Here are 8 crystals of two elements. The columns show density of states near the Fermi level, net spin moment per atom and degree of spin polarisation near the Fermi level. These are calculated values. The method is optB88-vdW, and the program is VASP. These calculations used fixed structures. They had been relaxed earlier with PBE.

| crystal | structure | DOS within 0.2 eV of the Fermi level (states/eV per atom) | net moment per atom (μB) | degree of spin polarisation (%) |
|---|---|---|---|---|
| Ni5Pd2 | Immm | 1.7 | 0.567 | 80 |
| FeB | Pnma | 0.8 | 0.571 | 75 |
| Ni3Pt | C2/m | 1.6 | 0.574 | 69 |
| Fe2Ni5 | Immm | 1.1 | 1.188 | 69 |
| CrSb | NiAs type | 0.6 | 1.372 | 27 |
| Mn2Ni5 | Immm | 1.1 | 1.420 | 44 |
| FeNi | P4mm | 0.8 | 1.557 | 43 |
| FeNi | CsCl type | 1.6 | 1.706 | 82 |

The degree of spin polarisation near the Fermi level tends to follow the density of states near the Fermi level. Crystals whose density of states near the Fermi level is higher mostly have a degree of spin polarisation near the Fermi level that is higher. Not every pair fits. Mn2Ni5 has the higher density of states near the Fermi level, 1.1 states/eV per atom compared with 0.8 states/eV per atom for FeB. Its degree of spin polarisation near the Fermi level, 44 %, is lower than the 75 % of FeB.